Below are density of states near the Fermi level, volume per atom and density for 15 crystals of space group P4/mmm that contain nitrogen. All numbers come from our own PBEsol calculations in GPAW.

```json
[
  {"crystal": "LaInN2", "DOS within 0.2 eV of the Fermi level (states/eV per atom)": 0.342, "volume per atom (Å³)": 15.71, "density (g/cm³)": 7.44},
  {"crystal": "Na4MnSN2", "DOS within 0.2 eV of the Fermi level (states/eV per atom)": 0.233, "volume per atom (Å³)": 15.15, "density (g/cm³)": 2.84},
  {"crystal": "Zr3HfN4", "DOS within 0.2 eV of the Fermi level (states/eV per atom)": 0.309, "volume per atom (Å³)": 11.66, "density (g/cm³)": 9.05},
  {"crystal": "Zr3NbN4", "DOS within 0.2 eV of the Fermi level (states/eV per atom)": 0.365, "volume per atom (Å³)": 11.40, "density (g/cm³)": 7.69},
  {"crystal": "HfNbN2", "DOS within 0.2 eV of the Fermi level (states/eV per atom)": 0.417, "volume per atom (Å³)": 10.95, "density (g/cm³)": 11.35},
  {"crystal": "HfTaN2", "DOS within 0.2 eV of the Fermi level (states/eV per atom)": 0.378, "volume per atom (Å³)": 10.94, "density (g/cm³)": 14.70},
  {"crystal": "ZrMoN2", "DOS within 0.2 eV of the Fermi level (states/eV per atom)": 0.630, "volume per atom (Å³)": 10.77, "density (g/cm³)": 8.30},
  {"crystal": "Nb2CN", "DOS within 0.2 eV of the Fermi level (states/eV per atom)": 0.412, "volume per atom (Å³)": 10.70, "density (g/cm³)": 8.22},
  {"crystal": "ZrTiN2", "DOS within 0.2 eV of the Fermi level (states/eV per atom)": 0.402, "volume per atom (Å³)": 10.67, "density (g/cm³)": 6.50},
  {"crystal": "TaNbN2", "DOS within 0.2 eV of the Fermi level (states/eV per atom)": 0.395, "volume per atom (Å³)": 10.46, "density (g/cm³)": 11.98},
  {"crystal": "ZrVN2", "DOS within 0.2 eV of the Fermi level (states/eV per atom)": 0.734, "volume per atom (Å³)": 10.37, "density (g/cm³)": 6.82},
  {"crystal": "TaWN2", "DOS within 0.2 eV of the Fermi level (states/eV per atom)": 0.485, "volume per atom (Å³)": 10.25, "density (g/cm³)": 15.91},
  {"crystal": "TaMoN2", "DOS within 0.2 eV of the Fermi level (states/eV per atom)": 0.565, "volume per atom (Å³)": 10.20, "density (g/cm³)": 12.41},
  {"crystal": "WMoN2", "DOS within 0.2 eV of the Fermi level (states/eV per atom)": 0.663, "volume per atom (Å³)": 9.93, "density (g/cm³)": 12.86},
  {"crystal": "NbCrN2", "DOS within 0.2 eV of the Fermi level (states/eV per atom)": 0.446, "volume per atom (Å³)": 9.63, "density (g/cm³)": 7.45}
]
```

We see a general tendency for a higher density of states near the Fermi level to go with a smaller volume per atom. Not every pair follows the pattern. For ZrVN2 and NbCrN2, the densities of states near the Fermi level are 0.734 states/eV per atom and 0.446 states/eV per atom, so ZrVN2 has the higher density of states near the Fermi level, yet the volumes per atom are 10.37 Å³ and 9.63 Å³, and the volume per atom of ZrVN2 is the larger one.